## Calculated minimum optical phonon frequency, mean nearest-neighbour distance and maximum zone-centre phonon frequency without LO shift of crystals of space group I-42m

For each of 9 crystals of space group I-42m, the file records the minimum optical phonon frequency, mean nearest-neighbour distance and maximum zone-centre phonon frequency without LO shift as calculated with MACE-MPA-0 using MACE.

```
crystal     min. optical phonon at Γ (cm⁻¹)  mean nearest-neighbour distance (Å)  max. phonon at Γ, no LO shift (cm⁻¹)
Mn2InCuTe4                            51.05                               2.6903                                173.48
Zn2GaAgTe4                            40.36                               2.6959                                190.86
CaIn2Se4                              53.35                               2.6743                                198.55
LiMn2InTe4                            46.54                               2.7645                                331.36
NiSi3P4                              111.58                               2.1973                                393.24
KLaNb2O6                             -61.72                               2.1671                                631.74
LaTi2FeO6                           -152.80                               2.0666                                635.40
Zr2HfSnO8                             34.95                               2.0624                                695.69
LuScAl2O6                           -263.11                               1.9365                                835.09
```

In most cases, the entries with a higher maximum zone-centre phonon frequency without LO shift are those with a smaller mean nearest-neighbour distance. One counter-example is LiMn2InTe4, whose maximum zone-centre phonon frequency without LO shift of 331.36 cm⁻¹ is higher than the 173.48 cm⁻¹ of Mn2InCuTe4. Even so, its mean nearest-neighbour distance is larger, at 2.7645 Å compared with 2.6903 Å.

Phonon frequencies are listed as real numbers, with imaginary frequencies recorded as negative values. Any negative value therefore marks a structure that is not stable in this form.